Below are 13 crystals that contain magnesium. Their band gaps come from PBEsol calculations run in the unnamed plane-wave code. The mean atomic mass is not a calculated result. It follows directly from the formula.

```
crystal,structure,band gap (eV),mean atomic mass (u)
MgS,P6_3mc,3.3,28
Mg2ZnO3,P-3m1,3.1,27
MgO,Pm-3n,2.8,20
MgMnF6,R-3,2.8,24
MgO2,I4/mcm,2.8,19
MgSe,P6_3mc,2.5,52
MgSe,I-4m2,2.5,52
Mg2FeH6,Fm-3m,1.8,12
MgZnO2,P3m1,1.7,30
Mg2C,antifluorite,0.7,20
MgTe,rock salt,0.5,76
Mg3SiO,Pm-3m,0.0,23
MgSi,Cmcm,0.0,26
```

In this table the mean atomic mass and the band gap show no clear relation.